Summary of elastic constant C33, volume per atom and elastic constant C12 for crystals of space group P6_3mc

Below are the elastic constant C33, volume per atom and elastic constant C12 of 10 crystals of space group P6_3mc. All values were calculated with PBE+D3(BJ) in the unnamed code.

| crystal | C33 (GPa) | volume per atom (Å³) | C12 (GPa) |
|---|---|---|---|
| GaTe | 34.2 | 29.948 | 19.5 |
| GaInTe2 | 35.1 | 32.583 | 17.3 |
| GaInS2 | 38.6 | 23.854 | 25.8 |
| HfTeS | 40.1 | 25.231 | 42.5 |
| TiTeS | 49.1 | 22.324 | 43.1 |
| ReTeS | 69.4 | 19.828 | 27.9 |
| MoTeS | 79.4 | 20.296 | 39.0 |
| WTeS | 80.5 | 20.412 | 33.6 |
| MoPI | 151.6 | 19.894 | 37.3 |
| WPI | 154.7 | 19.955 | 36.5 |

The volume per atom ranged from 19.828 Å³ for ReTeS to 32.583 Å³ for GaInTe2. On the whole, the volume per atom fell as the elastic constant C33 rose, though not in every case. WTeS and ReTeS went against this. WTeS had the higher elastic constant C33, 80.5 GPa against 69.4 GPa, but its volume per atom, 20.412 Å³, was larger than the 19.828 Å³ of ReTeS. Taken as a group, the 3 crystals that contain gallium averaged 28.795 Å³ in volume per atom, the remaining ones 21.134 Å³.